# Crystals of space group R-3m: calculated densities of states near the Fermi level

Using WC as implemented in Quantum ESPRESSO, we computed the densities of states near the Fermi level of 9 crystals of space group R-3m. The table below summarizes these values. The calculations start from structures that had already been relaxed with PBEsol. Unlike the other columns, the mean atomic mass comes from the formula rather than from the calculations. Some of these crystals exist only on paper, and calculations of this kind cannot show whether all of them can be made.

| crystal | DOS within 0.2 eV of the Fermi level (states/eV per atom) | mean atomic mass (u) |
|---|---|---|
| Sr2CdHg4Sn | 0.5 | 151.09 |
| Sc2GeTe2Se2 | 0.8 | 82.24 |
| InFe2Co4Si | 0.6 | 61.29 |
| Zr2CN | 0.3 | 52.12 |
| Sr2AlCdHg4 | 0.4 | 139.62 |
| GeSb2Te2Se2 | 0.4 | 104.18 |
| CoCu5 | 1.0 | 62.78 |
| W4Mo | 0.5 | 166.26 |
| CoNi2Cu2 | 1.0 | 60.68 |

No clear connection between the mean atomic mass and the density of states near the Fermi level emerges from these values. InFe2Co4Si and CoNi2Cu2 have nearly the same mean atomic mass (61.29 u and 60.68 u), but their density of states near the Fermi level differs clearly, at 0.6 states/eV per atom and 1.0 states/eV per atom. For the 3 crystals that contain cobalt, the mean density of states near the Fermi level comes to 0.9 states/eV per atom, against 0.5 states/eV per atom for all others.